# Single layers: minimum direct gap and ionisation energy

So what's in the table: 9 single layers, with minimum direct gap and ionisation energy for each, worked out using r2SCAN in GPAW.

| crystal | minimum direct gap (eV) | ionisation energy (eV) |
|---|---|---|
| SnAsSe | 2.1 | 6.1 |
| GeSnSe4 | 0.7 | 6.1 |
| MgSnO2 | 2.8 | 5.4 |
| Pt2SnTe6 | 0.9 | 4.9 |
| BiTeCl | 2.3 | 6.3 |
| GaAs | 1.6 | 5.4 |
| PbAsSe | 1.0 | 6.0 |
| NbSn2BiO6 | 3.1 | 5.8 |
| BiI3 | 3.0 | 6.8 |

Of all the crystals listed, BiI3 comes out with the highest ionisation energy, 6.8 eV, while Pt2SnTe6 has the lowest, 4.9 eV. Between ionisation energy and minimum direct gap there's no clear relation in this table. If you split off the 3 crystals that contain bismuth, their average ionisation energy is 6.3 eV, compared with 5.7 eV for the others.